# Minimum direct gaps for crystals that contain nitrogen

Calculated values (PW91, FLEUR MaX-R8.1) of the minimum direct gaps are listed for 13 crystals that contain nitrogen. All structures were first relaxed with PBEsol. Unlike the other columns, the mean atomic mass is not a result of the calculations but of the formula.

```
crystal,structure,mean atomic mass (u),minimum direct gap (eV)
GaAlN2,P4/mmm,31,2.3
Ca6TeCN2,P4/mmm,41,0.3
YScAlN3,I4mm,34,0.5
ScAlN2,P4/mmm,25,0.7
GaAlN2,P3m1,31,2.9
YSc4InN6,C2/m,39,1.5
ScAl2GaN4,P4mm,28,0.8
ScGaN2,C2/m,36,1.3
ScAlIn2N4,R3m,45,1.7
Sc2AlN3,P-3m1,26,1.8
ScN,P6_3/mmc,29,1.1
LaSc4InN6,C2/m,43,1.5
YScAl2N4,P4mm,30,0.2
```

In this table, mean atomic mass and minimum direct gap show no clear relation.